**Calculated densities of states near the Fermi level for crystals of space group P4mm**

Calculated values only: densities of states near the Fermi level of 7 crystals of space group P4mm, obtained with Elk at the WC level. Relaxation of the structures was done separately, with PBEsol, before the runs listed here. The column for mean atomic mass is taken from the formula of each crystal.

| crystal | mean atomic mass (u) | DOS within 0.2 eV of the Fermi level (states/eV per atom) |
|---|---|---|
| AlNiCuIr | 85.36 | 0.662 |
| TaAlCoRh | 92.44 | 0.634 |
| Co2Pd2IrSi5 | 66.34 | 0.565 |
| Co2Pd2PtSi5 | 66.62 | 0.500 |
| AlNiCuPt | 86.08 | 0.492 |
| TiAlNiRu | 58.65 | 0.377 |
| CoNi3Si2Ge2 | 54.56 | 0.221 |

- The density of states near the Fermi level ranges from 0.221 states/eV per atom for CoNi3Si2Ge2 to 0.662 states/eV per atom for AlNiCuIr.
- Crystals with a higher density of states near the Fermi level mostly have a higher mean atomic mass as well, though not in every case.
- Compare Co2Pd2IrSi5 with AlNiCuPt. The density of states near the Fermi level of Co2Pd2IrSi5 is 0.565 states/eV per atom, that of AlNiCuPt 0.492 states/eV per atom, and yet the mean atomic mass of Co2Pd2IrSi5 (66.34 u) is lower than that of AlNiCuPt (86.08 u).
- With densities of states near the Fermi level of 0.500 states/eV per atom and 0.492 states/eV per atom, Co2Pd2PtSi5 and AlNiCuPt are close, but their mean atomic masses of 66.62 u and 86.08 u are not.